# Calculated maximum gap near the Fermi level, defect formation energy and outward shift of the neighbours for zinc vacancies

We calculate the maximum gap near the Fermi level, defect formation energy and outward shift of the neighbours of 10 zinc vacancies with PBEsol, running VASP, and collect the results in this table.

```json
[
  {"crystal": "ZnCdHgSe3", "crystal structure": "Imm2", "defect": "Zn vacancy, cell of 29 atoms", "max. gap near the Fermi level (eV)": 0.26, "defect formation energy (eV)": 2.953, "mean outward shift of neighbours (Å)": -0.09},
  {"crystal": "MgZnSiO4", "crystal structure": "I2_12_12_1", "defect": "Zn vacancy, cell of 27 atoms", "max. gap near the Fermi level (eV)": 3.58, "defect formation energy (eV)": 6.589, "mean outward shift of neighbours (Å)": 0.17},
  {"crystal": "Mg2Zn3O5", "crystal structure": "Imm2", "defect": "Zn vacancy (site 1 of 2), cell of 29 atoms", "max. gap near the Fermi level (eV)": 1.78, "defect formation energy (eV)": 6.083, "mean outward shift of neighbours (Å)": 0.24},
  {"crystal": "MgZnO2", "crystal structure": "P3m1", "defect": "Zn vacancy (site 1 of 3), cell of 35 atoms", "max. gap near the Fermi level (eV)": 1.37, "defect formation energy (eV)": 5.717, "mean outward shift of neighbours (Å)": 0.25},
  {"crystal": "Zn4Te3Se", "crystal structure": "P-4m2", "defect": "Zn vacancy (next to 4 Te), cell of 31 atoms", "max. gap near the Fermi level (eV)": 1.04, "defect formation energy (eV)": 2.176, "mean outward shift of neighbours (Å)": -0.22},
  {"crystal": "Cu2ZnSnS4", "crystal structure": "I-42m", "defect": "Zn vacancy, cell of 31 atoms", "max. gap near the Fermi level (eV)": 0.22, "defect formation energy (eV)": 2.181, "mean outward shift of neighbours (Å)": -0.12},
  {"crystal": "ZnTe", "crystal structure": "wurtzite", "defect": "Zn vacancy, cell of 35 atoms", "max. gap near the Fermi level (eV)": 1.29, "defect formation energy (eV)": 2.128, "mean outward shift of neighbours (Å)": -0.18},
  {"crystal": "Mg3Zn2O5", "crystal structure": "C2/m", "defect": "Zn vacancy, cell of 29 atoms", "max. gap near the Fermi level (eV)": 2.90, "defect formation energy (eV)": 4.698, "mean outward shift of neighbours (Å)": 0.13},
  {"crystal": "ZnCd2HgS4", "crystal structure": "P3m1", "defect": "Zn vacancy, cell of 31 atoms", "max. gap near the Fermi level (eV)": 0.78, "defect formation energy (eV)": 3.662, "mean outward shift of neighbours (Å)": 0.01},
  {"crystal": "Mg2ZnCdO4", "crystal structure": "R-3m", "defect": "Zn vacancy, cell of 31 atoms", "max. gap near the Fermi level (eV)": 1.72, "defect formation energy (eV)": 5.346, "mean outward shift of neighbours (Å)": 0.10}
]
```

The data show a tendency for the defect formation energy to follow the maximum gap near the Fermi level, so crystals with a larger maximum gap near the Fermi level mostly show a higher defect formation energy. The tendency does not hold for the Zn vacancy in ZnTe and the Zn vacancy in ZnCdHgSe3. Although the Zn vacancy in ZnTe has a larger maximum gap near the Fermi level (1.29 eV, against 0.26 eV for the Zn vacancy in ZnCdHgSe3), its defect formation energy of 2.128 eV is lower than the 2.953 eV of the Zn vacancy in ZnCdHgSe3. The maximum gap near the Fermi level of the Zn vacancy in Mg3Zn2O5 (2.90 eV) is larger than that of the Zn vacancy in MgZnO2 (1.37 eV), and still the defect formation energy of the Zn vacancy in Mg3Zn2O5, 4.698 eV, is lower than the 5.717 eV of the Zn vacancy in MgZnO2. This pair also runs against the tendency.

Each defect energy describes a neutral defect whose atoms come from or go to the pure elements.